### Effective electron masses of crystals that contain tungsten

We calculated the effective electron masses of 8 crystals that contain tungsten with PBE. The runs were done in SIESTA 5.4.2. The table shows the results. Before these calculations, the structures were relaxed with PBEsol. Mean atomic mass is fixed by the formula. It is not an output of the calculations.

```
crystal	electron mass (mₑ)	mean atomic mass (u)
NaLaW2Se8 (I-4)	0.963	97
Ba2WPbO6 (I4/m)	0.648	76
Ag6WGeS8 (Pm)	0.920	73
HfWO5 (Pmn2_1)	0.679	63
HfWO5 (I4mm)	0.438	63
Ba2CaWO6 (I4/m)	0.839	59
WSnO5 (Pm)	0.435	55
W3MoO12 (P4)	0.226	52
```

The effective electron mass is largest for NaLaW2Se8 (0.963 mₑ) and smallest for W3MoO12 (0.226 mₑ). Crystals with a larger effective electron mass mostly have a higher mean atomic mass. Ba2CaWO6 is an exception. Its effective electron mass is larger than that of Ba2WPbO6 (0.839 mₑ against 0.648 mₑ). But its mean atomic mass is lower: 59 u against 76 u.